Listed below are the band gaps of 16 crystals that contain tellurium, as calculated using PW91 and the PySCF 2.15.1 code. These calculations were performed on structures relaxed earlier with PBEsol. The mean atomic mass listed in the table follows from the composition and requires no calculation.

| crystal | band gap (eV) | mean atomic mass (u) |
|---|---|---|
| TeO2 (P2_12_12_1) | 2.834 | 53.2 |
| TeO2 (rutile) | 0.000 | 53.2 |
| Na2Te (antifluorite) | 1.986 | 57.9 |
| Zn6TeSeS4 (R3) | 1.493 | 60.6 |
| K2Te (antifluorite) | 2.219 | 68.6 |
| ScCoTe (half-Heusler) | 0.984 | 77.2 |
| CaTe (rock salt) | 1.443 | 83.8 |
| MnTe (NiAs type) | 0.000 | 91.3 |
| GaCuTe2 (I-42d) | 0.256 | 97.1 |
| GeSnTeSe (R3m) | 0.221 | 99.5 |
| Cd4Te2SeS (Pm) | 0.163 | 102.0 |
| ZnCdTe2 (P3m1) | 0.759 | 108.2 |
| GeSb2Te3Se (Imm2) | 0.000 | 111.1 |
| CdHgTeS (R3m) | 0.000 | 118.2 |
| PtTe (R-3m) | 0.000 | 161.3 |
| HgTe (zinc blende) | 0.000 | 164.1 |

The data indicate an inverse tendency: where the band gap is larger, the mean atomic mass is mostly lower. An exception is ZnCdTe2: its band gap (0.759 eV) is larger than that of TeO2 (rutile) (0.000 eV), yet its mean atomic mass (108.2 u) is higher than that of TeO2 (rutile) (53.2 u).